For 11 crystals of two elements, we calculated the effective hole mass and effective electron mass with PBEsol in Quantum ESPRESSO, and the results are gathered in the table below. We should keep in mind that the mean atomic mass comes from the formula alone, not from the calculations.

<table>
<tr><th>crystal</th><th>mean atomic mass (u)</th><th>hole mass (mₑ)</th><th>electron mass (mₑ)</th></tr>
<tr><td>PbTe (rock salt)</td><td>167.40</td><td>0.1</td><td>0.1</td></tr>
<tr><td>AlSb (wurtzite)</td><td>74.37</td><td>0.2</td><td>0.2</td></tr>
<tr><td>HgN2 (C2/m)</td><td>76.20</td><td>0.5</td><td>0.2</td></tr>
<tr><td>KI (CsCl type)</td><td>83.00</td><td>0.8</td><td>0.3</td></tr>
<tr><td>NaAs (P2_12_12_1)</td><td>48.96</td><td>0.6</td><td>0.3</td></tr>
<tr><td>ZrC (zinc blende)</td><td>51.62</td><td>0.9</td><td>0.3</td></tr>
<tr><td>SiSe2 (P4_12_12)</td><td>62.01</td><td>0.5</td><td>0.5</td></tr>
<tr><td>GeSe2 (I-42d)</td><td>76.86</td><td>0.4</td><td>0.5</td></tr>
<tr><td>MgS2 (Pa-3)</td><td>29.48</td><td>0.9</td><td>0.7</td></tr>
<tr><td>GeF2 (Pnma)</td><td>36.88</td><td>2.8</td><td>1.0</td></tr>
<tr><td>Sc2O3 (C2/m)</td><td>27.58</td><td>2.6</td><td>2.5</td></tr>
</table>

Crystals with a larger effective hole mass mostly have a lower mean atomic mass, although this is a tendency rather than a strict rule. Not every pair follows this. Although KI has a larger effective hole mass than AlSb (0.8 mₑ against 0.2 mₑ), its mean atomic mass is higher (83.00 u against 74.37 u).